The outward shift of the neighbours, maximum shift of a host atom and gap between filled and empty levels given here for 14 point defects in crystals that contain sulfur are calculated values, obtained with r2SCAN in VASP 6.6.1.

| crystal | crystal structure | defect | mean outward shift of neighbours (Å) | max. shift of a host atom (Å) | gap between filled and empty levels (eV) |
|---|---|---|---|---|---|
| Zn2BeCd3S6 | P3m1 | S vacancy (site 5 of 6), cell of 35 atoms | -0.3 | 0.519 | 1.772 |
| MgZn5Te3S3 | P3m1 | Zn-on-Te antisite (site 1 of 3), cell of 36 atoms | -0.1 | 0.230 | 0.186 |
| MgSn2Se2S | P-3m1 | S vacancy, cell of 23 atoms | -0.1 | 0.092 | 0.454 |
| BiSb3Te3S3 | – | S vacancy (next to 2 Bi and 1 Sb), sheet, cell of 19 atoms | -0.1 | 0.272 | 0.736 |
| PdS2 | – | Pd vacancy, sheet, cell of 23 atoms | -0.1 | 0.158 | 0.000 |
| Al8Te4SeS3 | – | Se-on-Te antisite (site 1 of 2), sheet, cell of 32 atoms | -0.1 | 0.089 | 1.722 |
| SnPbTeS | R3m | S vacancy, cell of 27 atoms | -0.1 | 0.090 | 0.270 |
| Zn4Te2SeS | P3m1 | Zn vacancy (next to 3 S and 1 Te), cell of 31 atoms | 0.0 | 0.241 | 0.000 |
| NaS | P6_3/mmc | Na vacancy (site 2 of 2), cell of 31 atoms | 0.0 | 0.111 | 0.000 |
| Hf2Sn2SeS7 | Cm | Se-on-S antisite (site 1 of 5), cell of 24 atoms | 0.0 | 0.139 | 0.476 |
| ZnHgSeS | R3m | Zn vacancy, cell of 27 atoms | 0.0 | 0.255 | 0.000 |
| Cd5Te2SeS2 | R3m | Se-on-S antisite (site 1 of 2), cell of 30 atoms | 0.1 | 0.091 | 0.470 |
| HgPbTeS | R3m | Pb-on-Hg antisite, cell of 32 atoms | 0.1 | 0.299 | 0.000 |
| Hg3Te2S | P3m1 | Hg-on-S antisite, cell of 24 atoms | 0.3 | 0.600 | 0.135 |

- The outward shift of the neighbours and the maximum shift of a host atom vary largely independently of each other in the table.
- The maximum shift of a host atom ranges from 0.089 Å for the Se-on-Te antisite in Al8Te4SeS3 to 0.600 Å for the Hg-on-S antisite in Hg3Te2S.
- A mean maximum shift of a host atom of 0.385 Å is found for the 3 crystals that contain mercury. The others average 0.185 Å.